Crystals that contain indium, Poisson's ratio, volume per atom and bulk modulus from calculation

We report calculated Poisson's ratio, volume per atom and bulk modulus for 11 crystals that contain indium. Calculations used GFN1-xTB in tblite 0.8.0.

| crystal | structure | Poisson's ratio | volume per atom (Å³) | bulk modulus (GPa) |
|---|---|---|---|---|
| Al2Ga2InAs2P3 | Cm | 0.29 | 22.7 | 68 |
| Ga5InAs6 | R3 | 0.30 | 24.2 | 59 |
| Al2GaIn2P5 | Cm | 0.30 | 23.3 | 71 |
| Al5InAs3P3 | Cm | 0.31 | 22.2 | 66 |
| Al2In3P5 | R3m | 0.32 | 24.4 | 68 |
| ScAlGa2In4N8 | C2 | 0.32 | 13.6 | 85 |
| In6AsP5 | P3m1 | 0.34 | 26.9 | 65 |
| In2AsP | Ima2 | 0.36 | 27.2 | 60 |
| In3As2P | Imm2 | 0.36 | 27.5 | 58 |
| In3As2P | Cmc2_1 | 0.37 | 27.5 | 58 |
| In4As3P | I-42m | 0.37 | 27.7 | 56 |

Crystals with a higher Poisson's ratio tend to have a larger volume per atom. Compared with Ga5InAs6, ScAlGa2In4N8 has a higher Poisson's ratio (0.32 against 0.30), while its volume per atom is smaller (13.6 Å³ against 24.2 Å³). For the subset of 4 crystals that contain gallium, the mean Poisson's ratio is 0.30. For the remaining crystals it is 0.35.

The synthesisability of these crystals is outside the scope of such calculations. Some have not been prepared and are known only theoretically.